For 12 crystals that contain oxygen, the volume per atom and minimum direct gap were calculated with PBEsol. The program used was VASP 6.6.1. The table below shows the results.

```
crystal    structure  volume per atom (Å³)  minimum direct gap (eV)
Sr4SnPbO8       C2/m                15.448                      2.2
Si3CO8          P3m1                15.205                      5.1
InAgW2O8          P2                12.359                      1.3
LaSc2AlO6        R32                12.176                      3.6
SrTiO3          R-3c                11.807                      1.9
Al3BiO6           Cm                11.447                      0.4
Lu4Ti3O12        R-3                10.963                      2.7
ZrHf2SiO8        R3m                 9.974                      2.4
WSiO4         I4_1md                 9.435                      0.3
GeO2        P4_2/mnm                 9.426                      1.6
CO2               C2                 9.218                      7.5
Li2BeSiO4     C222_1                 9.072                      5.7
```

The minimum direct gap does not follow the volume per atom in any clear way for these crystals. CO2 has the largest minimum direct gap, 7.5 eV. WSiO4 has the smallest, 0.3 eV. This type of calculation does not establish that all of these crystals can be made, and some of them have never existed outside calculations.